# Crystals of space group P4/mmm: volume per atom and density

None of the numbers in this table were measured. They are the volume per atom and density of 9 crystals of space group P4/mmm, computed with PBE in VASP. Unlike the other columns, the mean atomic mass requires no calculation of the crystal. The formula alone fixes it.

```json
[
  {"crystal": "AlGaN", "mean atomic mass (u)": 36.90, "volume per atom (Å³)": 18.41, "density (g/cm³)": 3.329},
  {"crystal": "LiZrN", "mean atomic mass (u)": 37.39, "volume per atom (Å³)": 13.72, "density (g/cm³)": 4.525},
  {"crystal": "Al6W", "mean atomic mass (u)": 49.39, "volume per atom (Å³)": 16.96, "density (g/cm³)": 4.836},
  {"crystal": "GaSeS2", "mean atomic mass (u)": 53.20, "volume per atom (Å³)": 22.80, "density (g/cm³)": 3.875},
  {"crystal": "Ga2S", "mean atomic mass (u)": 57.17, "volume per atom (Å³)": 28.66, "density (g/cm³)": 3.313},
  {"crystal": "KBa", "mean atomic mass (u)": 88.21, "volume per atom (Å³)": 67.84, "density (g/cm³)": 2.159},
  {"crystal": "Ge3Sn2", "mean atomic mass (u)": 91.06, "volume per atom (Å³)": 25.03, "density (g/cm³)": 6.041},
  {"crystal": "MoTe5", "mean atomic mass (u)": 122.33, "volume per atom (Å³)": 32.81, "density (g/cm³)": 6.191},
  {"crystal": "Pb4O", "mean atomic mass (u)": 168.96, "volume per atom (Å³)": 28.06, "density (g/cm³)": 9.999}
]
```

- The largest volume per atom belongs to KBa (67.84 Å³), while LiZrN has the smallest (13.72 Å³).
- Crystals with a larger volume per atom tend to have a higher mean atomic mass as well.
- Compare KBa and Pb4O: the volume per atom is larger for KBa (67.84 Å³, against 28.06 Å³), while the mean atomic mass is lower (88.21 u, against 168.96 u).

The volumes from PBE are usually somewhat larger than measured values, so the densities it gives are somewhat too low.